Using FLEUR with PBE, the band gaps were calculated for 10 crystals of space group Fd-3m that contain oxygen. The table below shows what came out. The mean atomic mass is not a result of the calculations. It follows directly from the chemical formula. Keep in mind that PBE usually gives band gaps that are smaller than measured band gaps.

| crystal | mean atomic mass (u) | band gap (eV) |
|---|---|---|
| AuO2 | 76.3 | 0.00 |
| Y2Hf2O7 | 58.8 | 3.26 |
| Lu2Ge2O7 | 55.2 | 3.12 |
| In2Ge2O7 | 44.3 | 1.06 |
| Y2Ge2O7 | 39.6 | 3.01 |
| NaRhO2 | 39.5 | 1.28 |
| Ga2Ge2O7 | 36.1 | 0.80 |
| LiRhO2 | 35.5 | 1.34 |
| MnO2 | 29.0 | 0.61 |
| TiO2 | 26.6 | 3.25 |

The band gap spans a range from 0.00 eV for AuO2 up to 3.26 eV for Y2Hf2O7. These are the smallest and largest values in the table. If we compare the mean atomic mass with the band gap, no clear pattern appears. Knowing one of them here does not tell us much about the other. For Y2Ge2O7 the mean atomic mass is 39.6 u, and for NaRhO2 it is 39.5 u, which is very close. The band gap of the two is not close at all: 3.01 eV compared with 1.28 eV.